# Table of ionisation energy and surface energy for films with (010) faces

This table reports calculated ionisation energy and surface energy for 12 films with (010) faces. The calculations were made with PBEsol in Quantum ESPRESSO.

```
crystal          crystal structure    film  ionisation energy (eV)  surface energy (J/m²)
RbYCdAs2(010)               Cmc2_1   7.5 Å                    3.43                  0.902
LaYO3(010)                  P2_1/m   5.6 Å                    3.87                  1.271
YIn2N3(010)                   Immm   4.8 Å                    4.10                  0.895
TiO2(010)                   P2_1/c   9.7 Å                    4.17                  2.196
CaH2(010)                     Pnma   8.8 Å                    4.27                  0.763
Mg3ZnO4(010)                  C2/m   4.5 Å                    4.32                  2.212
Ge2SnTe2Se(010)                 Cm   8.3 Å                    4.52                  0.276
MgZnO2(010)                   C2/m   6.0 Å                    4.96                  1.842
Al6SbAs3P2(010)                 Cm  12.1 Å                    5.13                  0.899
ZnCdO2(010)                 Pmc2_1  18.0 Å                    5.60                  0.854
GaAlN2(010)                     Cm   7.9 Å                    5.80                  2.168
YNbO4(010)                    C2/c  10.9 Å                    7.11                  1.303
```

I find no clear connection between the surface energy and the ionisation energy of these crystals. YNbO4(010) has the highest ionisation energy in the table, at 7.11 eV, while RbYCdAs2(010) has the lowest, at 3.43 eV. RbYCdAs2(010) and Al6SbAs3P2(010) have nearly the same surface energy (0.902 J/m² and 0.899 J/m²), yet their ionisation energies differ clearly: 3.43 eV against 5.13 eV.